**Crystals of space group R3 that contain oxygen compared by elastic constant C12 and Young's modulus**

Tabulated are calculated elastic constant C12 and Young's modulus (SevenNet-0, SevenNet) for 11 crystals of space group R3 that contain oxygen.

```
crystal     C12 (GPa)  Young's modulus (GPa)
Ni3SO6         171.48                  177.2
AlGaO3         150.19                  243.9
Mg2HfSiO6      139.00                  209.5
Mg2HfGeO6      124.56                  187.0
MgHfZnSnO6     124.32                  190.8
Mg2HfSnO6      114.18                  203.3
MgZn4CdO6      104.41                   99.0
LiHf2InO6       97.40                  132.7
LaFe2BiO6       92.33                  134.4
Li2IrReO6       77.14                  163.3
Li2NbVO6        66.57                   52.0
```

The Young's modulus is highest for AlGaO3, at 243.9 GPa, and lowest for Li2NbVO6, at 52.0 GPa. Elastic constant C12 and Young's modulus tend to increase together across the table. Compared with Mg2HfSnO6, Ni3SO6 has a higher elastic constant C12, 171.48 GPa against 114.18 GPa, but a lower Young's modulus, 177.2 GPa against 203.3 GPa. A mean Young's modulus of 116.0 GPa holds for the 3 crystals that contain lithium, compared with 180.6 GPa for the others. Down the group, the Young's modulus shows no steady trend: Mg2HfSiO6 209.5 GPa, Mg2HfGeO6 187.0 GPa, Mg2HfSnO6 203.3 GPa.